# Summary of density of states near the Fermi level, distance to the site's neighbours and substitution energy across point defects in crystals that contain tellurium

For 7 point defects in crystals that contain tellurium, the table lists density of states near the Fermi level, distance to the site's neighbours and substitution energy. These are calculated values, obtained with r2SCAN+D3(BJ)-ATM in the unnamed code.

```
crystal	crystal structure	defect	DOS within 0.4 eV of the Fermi level (states/eV per atom)	mean distance to neighbours (Å)	substitution energy (eV)
TaMoTeS3	P3m1	In-doped, cell of 24 atoms	0.19	2.60	3.6
Hf3Te2S4	P3m1	Nb-doped, cell of 36 atoms	0.27	2.53	2.6
PtTeS	P-3m1	Cl-doped, cell of 24 atoms	0.29	2.64	-0.4
Pt3Te4	R-3m	S-doped, cell of 28 atoms	0.31	2.49	0.2
ZrTe	WC type	I-doped, cell of 36 atoms	0.33	2.94	1.2
TiTe2	CdI2 type	Zr-doped, cell of 27 atoms	0.45	2.86	-0.5
Hf5Te4	I4/m	I-doped, cell of 27 atoms	0.52	2.97	0.9
```

- The density of states near the Fermi level ranges from 0.19 states/eV per atom for In-doped TaMoTeS3 up to 0.52 states/eV per atom for I-doped Hf5Te4.
- The table suggests that the density of states near the Fermi level tends to be higher in crystals whose distance to the site's neighbours is larger, at least as a rule.
- Take In-doped TaMoTeS3 and S-doped Pt3Te4, which do not fit: the distance to the site's neighbours of In-doped TaMoTeS3 is larger (2.60 Å, against 2.49 Å for S-doped Pt3Te4), whilst its density of states near the Fermi level is lower (0.19 states/eV per atom, against 0.31 states/eV per atom).